Below are the change in volume per atom and distance to the site's neighbours of 18 point defects in crystals that contain selenium. None of these values is measured: each was calculated with LDA, using CP2K 2026.2.

| crystal | crystal structure | defect | change in volume (%) | mean distance to neighbours (Å) |
|---|---|---|---|---|
| Ge2TeSe | Cm | 11.1% Bi, −1% biaxial strain in the (010) plane | -0.115 | 2.9242 |
| Sn3TeSe2 | P-3m1 | Cl-doped, cell of 24 atoms | -0.148 | 3.0741 |
| Cd3TeSe2 | P3m1 | 25% P | -2.402 | 2.5351 |
| TiSeS | P3m1 | 8.33% Sb | 0.291 | 2.8138 |
| GeSb2Te2Se2 | R3m | P-doped, cell of 28 atoms | -2.020 | 2.8618 |
| BiSe | P-3m1 | 4.17% Sb | -0.393 | 2.9060 |
| Pb4SeS3 | Cmmm | 12.5% Al, +1.5% biaxial strain in the (001) plane | -1.347 | 2.7489 |
| TiMoSe4 | P-6m2 | 6.25% As | -0.858 | 2.5197 |
| TiMoSeS3 | P3m1 | Cl-doped, cell of 24 atoms | 0.886 | 2.4842 |
| Cd4SeS3 | P3m1 | 6.25% Al | -0.272 | 2.3810 |
| Sb2SeSI2 | Pmc2_1 | Te-doped, cell of 24 atoms | 1.868 | 2.8853 |
| SnPb4Se5 | I4/mmm | 12.5% In | -0.969 | 2.9532 |
| Sb4Te5Se | R3m | 6.67% As | -1.772 | 2.7430 |
| In3SbSe4S2 | Cm | 25% As | -2.023 | 2.6685 |
| Sb4Te3Se3 | P1 | P-doped, cell of 30 atoms | -2.807 | 2.8688 |
| TiMoTe3Se | P3m1 | 8.33% Cl | -1.839 | 2.4506 |
| GaIn3Te2Se2 | P3m1 | 12.5% I | 0.493 | 2.9414 |
| GaSe | P-6m2 | Cd-doped, cell of 32 atoms | -0.034 | 2.5542 |

Of the crystals in the table, Te-doped Sb2SeSI2 has the largest change in volume per atom (1.868 %) and P-doped Sb4Te3Se3 the smallest change in volume per atom (-2.807 %). The distance to the site's neighbours and the change in volume per atom do not appear to be related in any clear way for these crystals. Compare Te-doped Sb2SeSI2 and P-doped Sb4Te3Se3. Their distances to the site's neighbours are close, 2.8853 Å and 2.8688 Å, yet their changes in volume per atom are not: 1.868 % for Te-doped Sb2SeSI2 against -2.807 % for P-doped Sb4Te3Se3.